Calculated transverse speed of sound, bulk modulus and Young's modulus of crystals that contain cadmium

Using SevenNet-l3i5 as implemented in SevenNet 0.13.0, the transverse speed of sound, bulk modulus and Young's modulus were computed for 8 crystals that contain cadmium. The table summarizes these values. While the other quantities were calculated, the mean atomic mass is obtained simply from the formula.

```
crystal                mean atomic mass (u)  transverse speed of sound (km/s)  bulk modulus (GPa)  Young's modulus (GPa)
Cd4SiSnO8 (P2/m)                         52                               2.6               147.3                 123.36
Ba2SrCdFe2O6 (C2/m)                      57                               2.8                77.7                 113.05
SrHf2CdO6 (Fm-3m)                        65                               3.3               166.5                 211.56
Sr4MgCdSi4O14 (P-4)                      34                               3.0                80.2                  89.99
MnCd4S5 (P3m1)                           66                               1.8                55.0                  39.17
Ba2MnCdO4 (P4/mmm)                       63                               2.4                51.9                  80.61
CdSiSbAs (I2_12_12_1)                    84                               1.7                45.4                  40.86
CdGeAsP (R3m)                            73                               1.9                45.8                  44.46
```

A higher transverse speed of sound usually goes together with a higher bulk modulus in this table. A case that does not fit is that of Ba2SrCdFe2O6 and Cd4SiSnO8. The transverse speed of sound is 2.8 km/s for Ba2SrCdFe2O6 and 2.6 km/s for Cd4SiSnO8, and the bulk modulus is 77.7 GPa and 147.3 GPa, so the crystal with the higher transverse speed of sound here has the lower bulk modulus. Of the crystals listed, 5 contain oxygen. Their mean bulk modulus is 104.7 GPa, while the mean for all others is 48.7 GPa.